# Band gap, ionisation energy, mean nearest-neighbour distance and surface energy for a set of films with (010) faces

Using PBEsol in the unnamed code, we obtain the band gap, ionisation energy, mean nearest-neighbour distance and surface energy of 13 films with (010) faces. The table below lists the results.

| crystal | crystal structure | film | band gap (eV) | ionisation energy (eV) | mean nearest-neighbour distance (Å) | surface energy (J/m²) |
|---|---|---|---|---|---|---|
| SiGeSnN4(010) | P2_1/m | 7.8 Å | 0.3 | 5.74 | 1.78 | 1.912 |
| Li2O(010) | Pnma | 7.7 Å | 2.7 | 3.93 | 1.87 | 0.880 |
| Sc4AlN5(010) | Immm | 6.6 Å | 0.4 | 3.73 | 2.14 | 1.272 |
| Ag2S3(010) | Fdd2 | 12.3 Å | 1.3 | 5.32 | 2.22 | 0.206 |
| HgP4(010) | P2_1/c | 10.4 Å | 0.5 | 4.95 | 2.26 | 0.642 |
| Ga5InP6(010) | Cm | 5.8 Å | 0.3 | 5.44 | 2.35 | 0.893 |
| ZnBe2CdTe3Se(010) | Cm | 8.2 Å | 2.1 | 5.53 | 2.37 | 0.366 |
| InAgS2(010) | Pna2_1 | 8.2 Å | 1.2 | 5.86 | 2.43 | 0.387 |
| AlGaIn2As4(010) | Cm | 8.3 Å | 1.0 | 5.06 | 2.49 | 0.609 |
| Na2MnCl4(010) | Pbam | 5.9 Å | 1.8 | 5.15 | 2.52 | 0.262 |
| Ge2BiSbTe5(010) | Cm | 6.1 Å | 0.7 | 4.48 | 2.76 | 0.170 |
| ZrInAgTe3(010) | P2_1/m | 8.2 Å | 0.7 | 4.99 | 2.80 | 0.436 |
| TlAgTe(010) | Pnma | 7.3 Å | 0.5 | 4.52 | 2.88 | 0.294 |

The ionisation energy ranges from 3.73 eV for Sc4AlN5(010) to 5.86 eV for InAgS2(010). Across the table, the ionisation energy gives no clear indication of the mean nearest-neighbour distance. Although HgP4(010) and ZrInAgTe3(010) share almost the same ionisation energy (4.95 eV and 4.99 eV), their mean nearest-neighbour distance is clearly different, 2.26 Å and 2.80 Å.